Calculated minimum direct gaps for crystals of two elements

The table lists the minimum direct gaps of 11 crystals of two elements, calculated with PBE0 in PySCF. The calculations start from structures already relaxed with PBEsol. The mean atomic mass is not a result of the calculations but follows from the formula.

```
crystal  structure  minimum direct gap (eV)  mean atomic mass (u)
LiCl     rock salt                     8.72                 21.20
SiO2        rutile                     8.06                 20.03
AlH3          R-3c                     4.57                  7.50
BaS      rock salt                     4.06                 84.70
AlP       wurtzite                     3.97                 28.98
GeO2        rutile                     3.95                 34.88
SnO2        rutile                     3.10                 50.24
Cs3Sb        Fm-3m                     2.32                130.12
InP       wurtzite                     2.03                 72.90
InI           Cmcm                     2.02                120.86
InN       wurtzite                     1.27                 64.41
```

The table shows a tendency for the minimum direct gap to decrease as the mean atomic mass increases. BaS breaks the pattern relative to SnO2. Its mean atomic mass is higher (84.70 u against 50.24 u), and still its minimum direct gap is larger (4.06 eV against 3.10 eV). InN shows the smallest minimum direct gap, 1.27 eV, and LiCl the largest, 8.72 eV.